For 10 crystals of space group Amm2 that contain oxygen, the band gaps were calculated in VASP 6.6.1 with TPSS, and the table collects the results. The geometries used here came from an earlier relaxation with PBEsol. Unlike the other columns, the mean atomic mass was fixed by the formula alone.

```
crystal,mean atomic mass (u),band gap (eV)
ZrHf2NbO8,55.76,0.00
ZrTeO5,42.69,0.45
MgZn2CdO4,41.43,0.79
Ba2TiPbO6,62.57,0.83
Ba2SrTi3O9,43.32,2.09
Y3BiSeSO4,65.07,2.14
TiSnPb2O6,67.70,2.27
ZrHfSn2Pb4O12,76.40,2.40
ZrHf2TiO8,52.01,2.85
Sr2ZrTiO6,41.03,2.88
```

No clear relation between band gap and mean atomic mass showed up in this table. At the top of the range in band gap stood Sr2ZrTiO6 with 2.88 eV, and at the bottom ZrHf2NbO8 with 0.00 eV. Averaged over the 5 crystals that contain titanium, the band gap was 2.18 eV, compared with 1.16 eV for the others. These results did not establish that all the crystals can be made, and some of them exist only on paper.